This table contains density of states near the Fermi level and distance to the site's neighbours of 8 cadmium-doped crystals. The values come from BEEF-vdW calculations run in VASP.

```
crystal,crystal structure,defect,DOS within 0.4 eV of the Fermi level (states/eV per atom),mean distance to neighbours (Å)
Ti,hcp,"Cd-doped, cell of 36 atoms",1.325,2.94
AlNi7,Fm-3m,"Cd-doped, cell of 32 atoms",1.299,2.60
Fe,fcc,"Cd-doped, cell of 27 atoms",1.145,2.64
GaFe3,Cu3Au type,"Cd-doped, cell of 32 atoms",0.634,2.67
TiAlCu2,Heusler,"Cd-doped, cell of 32 atoms",0.483,2.71
AlNi,CsCl type,"Cd-doped, cell of 32 atoms",0.416,2.67
Al2Pt,antifluorite,"Cd-doped, cell of 24 atoms",0.394,2.71
CoSi2,fluorite,"Cd-doped, cell of 48 atoms",0.338,2.64
```

The highest density of states near the Fermi level in the table belongs to Cd-doped Ti (1.325 states/eV per atom), the lowest to Cd-doped CoSi2 (0.338 states/eV per atom). Density of states near the Fermi level and distance to the site's neighbours show no consistent connection in these data.